## Table of effective electron mass, effective hole mass and minimum direct gap, crystals that contain oxygen

Calculated values of effective electron mass, effective hole mass and minimum direct gap follow for 13 crystals that contain oxygen. Method: PBEsol. Program: CP2K. Structures were not relaxed in these runs. They had been relaxed earlier with r2SCAN. The mean atomic mass is not a calculated result. It follows from the formula.

| crystal | structure | mean atomic mass (u) | electron mass (mₑ) | hole mass (mₑ) | minimum direct gap (eV) |
|---|---|---|---|---|---|
| ZrO2 | fluorite | 41.1 | 0.777 | 0.70 | 3.754 |
| LaScGa2O6 | I-42m | 41.9 | 1.424 | 0.98 | 3.113 |
| BaTiO3 | cubic perovskite | 46.6 | 0.540 | 1.06 | 1.841 |
| K3BrO | Pm-3m | 42.6 | 0.336 | 1.14 | 0.827 |
| Si3GeO8 | Pmmm | 23.7 | 0.420 | 1.26 | 3.831 |
| SnSiO4 | P321 | 35.1 | 0.497 | 1.52 | 2.507 |
| KScSn2O6 | Amm2 | 41.7 | 0.221 | 1.59 | 1.891 |
| KYZr2O6 | Amm2 | 40.6 | 1.114 | 1.59 | 4.036 |
| TaNbAg2O6 | R3 | 58.6 | 0.727 | 1.85 | 1.976 |
| Zr3GeO8 | Pmmm | 39.5 | 0.349 | 2.07 | 1.234 |
| Mg4HfSnO8 | P2/m | 37.3 | 0.384 | 2.40 | 3.539 |
| Hf2SiSnO8 | I-4m2 | 52.6 | 0.536 | 2.98 | 3.552 |
| ZnSi2SnO6 | C2/c | 33.6 | 1.098 | 3.56 | 3.285 |

The mean atomic mass does not follow the effective hole mass in any clear way in this set.